# Gap between filled and empty levels and maximum atomic spin moment for a set of point defects in crystals that contain silicon

All values in the table are calculated. They cover the gap between filled and empty levels and maximum atomic spin moment of 7 point defects in crystals that contain silicon and come from LDA runs in VASP. Before the calculations, the structures were relaxed using PBE.

\begin{tabular}{lrrrr}
\hline
crystal & crystal structure & defect & gap between filled and empty levels (eV) & max. spin moment of an atom (μB) \\
\hline
HfTiSi2O8 & I-4m2 & N-doped, cell of 36 atoms & 0.242 & 0.492 \\
ZrHfSi2O8 & I-4 & Zr vacancy, cell of 59 atoms & 0.060 & 0.364 \\
Si3Ge3N8 & P-6 & C-doped, cell of 28 atoms & 0.068 & 0.342 \\
Mg2SiGeN4 & Pc & C-doped, cell of 32 atoms & 0.295 & 0.313 \\
Ge2SiN4 & R3m & Si vacancy (4-fold site), cell of 27 atoms & 0.000 & 0.102 \\
Si3N4 & I-43d & N vacancy, cell of 27 atoms & 0.000 & 0.090 \\
Si13Ge3 & Pm & Si vacancy (site 10 of 13), cell of 31 atoms & 0.000 & 0.000 \\
\hline
\end{tabular}

The gap between filled and empty levels generally follows the maximum atomic spin moment: where one is larger, the other is usually larger. The tendency does not hold for the Zr vacancy in ZrHfSi2O8 against C-doped Mg2SiGeN4: the maximum atomic spin moment is larger for the Zr vacancy in ZrHfSi2O8 (0.364 μB against 0.313 μB), whereas its gap between filled and empty levels is smaller (0.060 eV against 0.295 eV).